### Elastic constant C33, estimated Vickers hardness, linear thermal expansion coefficient at 300 K and Grüneisen parameter for a set of crystals that contain aluminium

The table lists elastic constant C33, estimated Vickers hardness, linear thermal expansion coefficient at 300 K and Grüneisen parameter for 11 crystals that contain aluminium, calculated with PET-OMAD-S in UPET.

| crystal | structure | C33 (GPa) | estimated Vickers hardness (GPa) | linear thermal expansion at 300 K (×10⁻⁶/K) | Grüneisen parameter at 300 K |
|---|---|---|---|---|---|
| Al3PN2 | I-4m2 | 193.3 | 10 | 2.71 | 0.520 |
| Al2BP3 | P3m1 | 223.5 | 8 | 3.09 | 0.478 |
| AlGaIn2N4 | P-42m | 228.6 | 11 | 3.33 | 0.681 |
| Al2GaN3 | I-4m2 | 272.8 | 16 | 3.50 | 0.797 |
| Al2InN3 | I-4m2 | 225.5 | 13 | 3.63 | 0.798 |
| AlGa2InP4 | P-42m | 112.4 | 6 | 4.03 | 0.541 |
| Al2BSb3 | P3m1 | 131.5 | 5 | 4.11 | 0.507 |
| AlGa2InP4 | P-4m2 | 110.7 | 6 | 4.41 | 0.589 |
| AlB2SbP2 | P3m1 | 235.9 | 9 | 4.59 | 0.763 |
| AlIn2Sb2P | I-4m2 | 72.3 | 4 | 5.18 | 0.598 |
| AlIn2Sb2As | I-4m2 | 70.5 | 4 | 6.78 | 0.770 |

Sorting by estimated Vickers hardness roughly sorts by elastic constant C33 as well, with higher elastic constants C33 mostly among crystals of higher estimated Vickers hardness. The tendency fails for Al2InN3 compared with AlB2SbP2. Its estimated Vickers hardness is higher (13 GPa against 9 GPa), but its elastic constant C33 is lower (225.5 GPa against 235.9 GPa). Of all entries, Al2GaN3 reaches the highest elastic constant C33, 272.8 GPa, while AlIn2Sb2As has the lowest elastic constant C33, 70.5 GPa.